Below you will find 11 silicon vacancies in crystals that contain germanium, each with its maximum shift of a host atom and outward shift of the neighbours as calculated in GPAW with PBEsol.

<table>
<tr><th>crystal</th><th>crystal structure</th><th>defect</th><th>max. shift of a host atom (Å)</th><th>mean outward shift of neighbours (Å)</th></tr>
<tr><td>SiGeC</td><td>Imm2</td><td>Si vacancy (next to 2 Ge and 2 Si), cell of 29 atoms</td><td>0.4</td><td>-0.282</td></tr>
<tr><td>Si4Ge</td><td>R3m</td><td>Si vacancy (site 7 of 8), cell of 29 atoms</td><td>0.7</td><td>-0.382</td></tr>
<tr><td>Si10GeSn</td><td>Cm</td><td>Si vacancy (site 8 of 10), cell of 35 atoms</td><td>0.4</td><td>-0.166</td></tr>
<tr><td>W3MoSi6Ge2</td><td>Pm</td><td>Si vacancy (next to 2 Ge, 3 Si and 5 W), cell of 23 atoms</td><td>0.2</td><td>-0.026</td></tr>
<tr><td>Si11Ge5</td><td>Pm</td><td>Si vacancy (site 1 of 11), cell of 31 atoms</td><td>0.3</td><td>-0.236</td></tr>
<tr><td>Si3Ge5</td><td>P3m1</td><td>Si vacancy (site 1 of 3), cell of 31 atoms</td><td>0.6</td><td>-0.259</td></tr>
<tr><td>Si6Ge3C</td><td>Cm</td><td>Si vacancy (site 5 of 6), cell of 29 atoms</td><td>0.6</td><td>-0.336</td></tr>
<tr><td>Si8GeC3</td><td>P3m1</td><td>Si vacancy (site 6 of 8), cell of 35 atoms</td><td>0.4</td><td>0.041</td></tr>
<tr><td>SiGe3</td><td>P3m1</td><td>Si vacancy, cell of 35 atoms</td><td>0.5</td><td>-0.257</td></tr>
<tr><td>Si11Ge</td><td>Cm</td><td>Si vacancy (site 1 of 11), cell of 35 atoms</td><td>0.2</td><td>-0.194</td></tr>
<tr><td>Si13Ge3</td><td>Cm</td><td>Si vacancy (site 12 of 13), cell of 31 atoms</td><td>0.4</td><td>-0.208</td></tr>
</table>

The outward shift of the neighbours is largest for the Si vacancy in Si8GeC3 (0.041 Å) and smallest for the Si vacancy in Si4Ge (-0.382 Å). There is a tendency for a larger outward shift of the neighbours to go with a smaller maximum shift of a host atom. It is a tendency, not a strict rule. An example that does not fit is the Si vacancy in Si8GeC3, whose outward shift of the neighbours of 0.041 Å is larger than the -0.194 Å of the Si vacancy in Si11Ge, while its maximum shift of a host atom, at 0.4 Å, is larger than the 0.2 Å of the Si vacancy in Si11Ge.